Calculated mean nearest-neighbour distance and formation energy for crystals of three elements

Listed here are the mean nearest-neighbour distance and formation energy of 9 crystals of three elements. All values were obtained from PBEsol calculations run in VASP 6.6.1.

| crystal | mean nearest-neighbour distance (Å) | formation energy (eV/atom) |
|---|---|---|
| LaFeO3 (R-3c) | 2.04 | -2.51 |
| KNa2Cl3 (Immm) | 2.82 | -1.86 |
| Na3AuO3 (P4_2/mnm) | 2.12 | -1.13 |
| RbTaBr3 (P6_3/mmc) | 2.84 | -1.07 |
| Cd2SeS (P6_3mc) | 2.55 | -0.58 |
| Sn3PbS4 (Pm-3m) | 2.89 | -0.47 |
| Ta3Al3C5 (Cm) | 2.08 | -0.14 |
| In5Sb3P2 (Imm2) | 2.63 | -0.09 |
| TlGeN2 (P6_3/mmc) | 1.91 | 0.89 |

The highest formation energy in the table is found for TlGeN2 (0.89 eV/atom), and the lowest formation energy for LaFeO3 (-2.51 eV/atom). The values of formation energy show no clear dependence on mean nearest-neighbour distance here.